The table below contains 11 crystals that contain oxygen. For each of them it gives the band gap and effective electron mass, which were calculated with PBEsol+D3 using SIESTA. The geometries were not relaxed with the method used for the values here, but with r2SCAN. Some of these crystals exist only on paper, and calculations of this kind do not show which of them can be made.

| crystal | structure | band gap (eV) | electron mass (mₑ) |
|---|---|---|---|
| MgCd3O4 | Amm2 | 0.309 | 0.11 |
| MgZnCd2O4 | Amm2 | 0.589 | 0.15 |
| MgZn2CdO4 | Pm | 0.879 | 0.19 |
| In2O3 | R-3c | 1.028 | 0.14 |
| La4SeS3O4 | Cm | 1.086 | 0.51 |
| SiGe2SnO8 | C2/m | 1.709 | 0.25 |
| RbSn2Sb3O12 | R-3 | 1.783 | 0.38 |
| Ga8GeSnO16 | P-1 | 2.027 | 0.25 |
| RbSn2As3O12 | R-3 | 2.519 | 0.42 |
| RbSn2P3O12 | R-3 | 3.518 | 0.54 |
| K2CaC2O6 | R-3m | 4.363 | 1.07 |

K2CaC2O6 has the largest effective electron mass in this set, 1.07 mₑ, while MgCd3O4 has the smallest, 0.11 mₑ. Crystals with a larger effective electron mass mostly have a larger band gap as well, though not in every case.

Not every pair follows the trend. La4SeS3O4, whose effective electron mass is larger than that of Ga8GeSnO16 (0.51 mₑ versus 0.25 mₑ), has a band gap of 1.086 eV, which is smaller than the 2.027 eV found for Ga8GeSnO16. Averaged over the 3 crystals that contain cadmium, the effective electron mass is 0.15 mₑ. For the remaining crystals the mean is 0.45 mₑ. Consider RbSn2P3O12 0.54 mₑ, RbSn2As3O12 0.42 mₑ, RbSn2Sb3O12 0.38 mₑ. Here a single element moves down its group, and the effective electron mass goes down with every step.